Using GPAW 26.7.0 with LDA, the mean nearest-neighbour distance and density of states near the Fermi level were calculated for 9 sheets that contain tellurium, and the results are collected in the table below.

\begin{tabular}{lrrr}
\hline
crystal & form & mean nearest-neighbour distance (Å) & DOS within 0.2 eV of the Fermi level (states/eV per atom) \\
\hline
In2Te3 & single layer & 2.88 & 0.4 \\
ZrTe2 & 3 layers & 2.85 & 0.3 \\
HfTe2 & single layer & 2.83 & 0.3 \\
MnGe2Te4 & single layer & 2.68 & 0.5 \\
In2GeTe2S2 & single layer & 2.67 & 0.2 \\
TiTeSe & single layer & 2.57 & 0.5 \\
CoTe2 & parallel, Te over Co & 2.48 & 0.5 \\
Nb2TeS3 & single layer & 2.48 & 0.9 \\
Ni2TeSe & single layer & 2.35 & 1.3 \\
\hline
\end{tabular}

Looking at the mean nearest-neighbour distance, the two ends of the range are In2Te3 with 2.88 Å and Ni2TeSe with 2.35 Å. As a rough trend, the mean nearest-neighbour distance is smaller for crystals whose density of states near the Fermi level is higher. An exception is In2Te3: its density of states near the Fermi level is higher than that of In2GeTe2S2 (0.4 states/eV per atom against 0.2 states/eV per atom), yet its mean nearest-neighbour distance is larger (2.88 Å against 2.67 Å).